# Crystals that contain tungsten, bulk modulus, volume per atom and density

I ran PBE calculations in the unnamed code for 13 crystals that contain tungsten, and the table collects their bulk modulus, volume per atom and density.

| crystal | bulk modulus (GPa) | volume per atom (Å³) | density (g/cm³) |
|---|---|---|---|
| TaWS8 (P422) | 72 | 18.79 | 5.490 |
| WMoSi2Ge2 (Cmmm) | 188 | 14.52 | 9.175 |
| NbW3O8 (P2/m) | 271 | 11.43 | 9.352 |
| WSi2 (P6_422) | 220 | 13.62 | 9.757 |
| W2Si3Ge (Amm2) | 206 | 14.10 | 10.294 |
| IrWO4 (P2_1/c) | 242 | 11.30 | 10.779 |
| HfVWC3 (P3m1) | 290 | 10.63 | 11.696 |
| Ru6WMo (P-6m2) | 304 | 14.27 | 12.888 |
| Cr7W6 (R-3m) | 283 | 13.75 | 13.630 |
| TaWMo2 (Cmm2) | 254 | 16.41 | 14.085 |
| Ta2WN3 (P-62m) | 314 | 11.36 | 14.315 |
| TaWC2 (P4/mmm) | 344 | 10.84 | 14.893 |
| TaW2N3 (P-6m2) | 361 | 10.53 | 15.528 |

The highest bulk modulus in the table belongs to TaW2N3 (361 GPa), the lowest to TaWS8 (72 GPa). On the whole, density rises with bulk modulus in this table, with some exceptions. One exception is HfVWC3: its bulk modulus is higher than that of TaWMo2 (290 GPa against 254 GPa), yet its density is lower (11.696 g/cm³ against 14.085 g/cm³). Mean bulk modulus: 205 GPa for the 3 crystals that contain silicon, 274 GPa for all others.